The data cover 14 crystals that contain gold. Their density, mean nearest-neighbour distance and density of states near the Fermi level were computed in SIESTA 5.4.2 at the PBE level. No calculation was needed for the mean atomic mass. The formula determines it.

```
crystal            mean atomic mass (u)  density (g/cm³)  mean nearest-neighbour distance (Å)  DOS within 0.2 eV of the Fermi level (states/eV per atom)
AuPt3 (C2/c)                      195.6           20.012                                 2.80                                                       1.32
TaAu7 (Im-3m)                     195.0           18.129                                 2.85                                                       1.48
CrAu4 (I4/m)                      168.0           15.769                                 2.90                                                       0.44
AgAu2 (I4/mcm)                    167.3           14.593                                 2.75                                                       0.29
GaAu (Pnma)                       133.3           11.891                                 2.66                                                       0.27
AuPd5Sn2 (Amm2)                   120.8           11.783                                 2.84                                                       0.42
NiCuAuSn (Pmn2_1)                 109.5           11.607                                 2.70                                                       0.46
Nb3Au (Pm-3n)                     118.9           10.959                                 2.70                                                       1.48
AuGeN (P6_3mc)                     94.5           10.228                                 2.24                                                       0.15
Zn6AgAu (R-3m)                     87.1            9.604                                 2.68                                                       0.19
Li2TlAu (F-43m)                   103.8            9.400                                 2.88                                                       0.31
InAuTeS (R3m)                     117.9            6.560                                 2.59                                                       0.07
Al5Cu4Au (C2/m)                    58.6            6.490                                 2.51                                                       0.22
Cs2AuF4 (I4/mmm)                   77.0            5.653                                 2.45                                                       0.43
```

Among these crystals, the mean nearest-neighbour distance is largest for CrAu4 (2.90 Å). It is smallest for AuGeN (2.24 Å). A higher mean atomic mass tends to go with a larger mean nearest-neighbour distance. The rule does not hold for every pair. GaAu and Li2TlAu go against this tendency. GaAu has the higher mean atomic mass of the two (133.3 u against 103.8 u). Yet its mean nearest-neighbour distance is smaller (2.66 Å against 2.88 Å).